# Films that contain cobalt: mean nearest-neighbour distance, net spin moment per atom and surface energy

This entry collects the mean nearest-neighbour distance, net spin moment per atom and surface energy of 6 films that contain cobalt. The values are results of PBE calculations performed with VASP 6.6.1.

| crystal | crystal structure | film | mean nearest-neighbour distance (Å) | net moment per atom (μB) | surface energy (J/m²) |
|---|---|---|---|---|---|
| Co4Pd(010) | Immm | 3.5 Å | 2.394 | 1.571 | 2.13 |
| CoCu2(110) | fluorite | 3.9 Å | 2.395 | 0.603 | 1.12 |
| CoCu(11-20) | WC type | 3.7 Å | 2.348 | 0.896 | 1.91 |
| CoNiPd(11-20) | P3m1 | 3.9 Å | 2.404 | 1.037 | 1.83 |
| FeCoB2(010) | Amm2 | 8.6 Å | 1.938 | 0.386 | 3.18 |
| FeCo(110) | CsCl type | 10.0 Å | 2.420 | 2.234 | 2.28 |

A tendency is apparent: the net spin moment per atom is mostly larger in those crystals where the mean nearest-neighbour distance is larger. The tendency does not hold for CoCu2(110) and Co4Pd(010). With a mean nearest-neighbour distance of 2.395 Å, CoCu2(110) lies above Co4Pd(010) at 2.394 Å, yet the net spin moment per atom of CoCu2(110) is smaller, with 0.603 μB against 1.571 μB. A similar mean nearest-neighbour distance, 2.404 Å for CoNiPd(11-20) and 2.420 Å for FeCo(110), is accompanied here by a distinct difference in net spin moment per atom, 1.037 μB as compared with 2.234 μB. At the upper end of the range in net spin moment per atom stands FeCo(110), with 2.234 μB. At the lower end stands FeCoB2(010), with 0.386 μB.